### On the volume per atom, Young's modulus and minimum optical phonon frequency of crystals of space group C2

For 13 crystals of space group C2, volume per atom, Young's modulus and minimum optical phonon frequency were calculated with SevenNet-0 in SevenNet 0.13.0 and are tabulated below. The mean atomic mass is not a calculated result but follows from the formula.

| crystal | volume per atom (Å³) | mean atomic mass (u) | Young's modulus (GPa) | min. optical phonon at Γ (cm⁻¹) |
|---|---|---|---|---|
| Li2Ga2TeSe3 | 25.645 | 64.7 | 31.32 | 51 |
| Mg10AlBi | 22.991 | 39.9 | 22.04 | 46 |
| HfSi2SnO8 | 21.343 | 40.1 | 41.88 | 24 |
| Hf2Si3Ge | 16.483 | 85.6 | 133.16 | 78 |
| Si2GeSnO8 | 16.313 | 31.3 | 49.24 | 61 |
| Ta2Si3Ge | 15.271 | 86.5 | 163.71 | 86 |
| In4N3F3 | 14.479 | 55.8 | 106.82 | 96 |
| LaYSi2O7 | 14.118 | 36.0 | 122.19 | 66 |
| Si3GeC2 | 13.312 | 30.2 | 134.70 | 109 |
| Sc4N3F3 | 12.999 | 27.9 | 119.63 | 129 |
| ZrHfN2 | 12.000 | 74.4 | 257.80 | 58 |
| Si5SnC6 | 11.380 | 27.6 | 280.22 | 179 |
| ZrSi3Ge2N8 | 11.300 | 30.9 | 190.94 | 111 |

The Young's modulus spans from 22.04 GPa for Mg10AlBi to 280.22 GPa for Si5SnC6. A larger volume per atom mostly goes with a lower Young's modulus. Compared with Sc4N3F3, Ta2Si3Ge has a larger volume per atom (15.271 Å³, 12.999 Å³) and still a higher Young's modulus (163.71 GPa, 119.63 GPa).

These calculations say nothing about whether all of the crystals can be made. Some are known only on paper.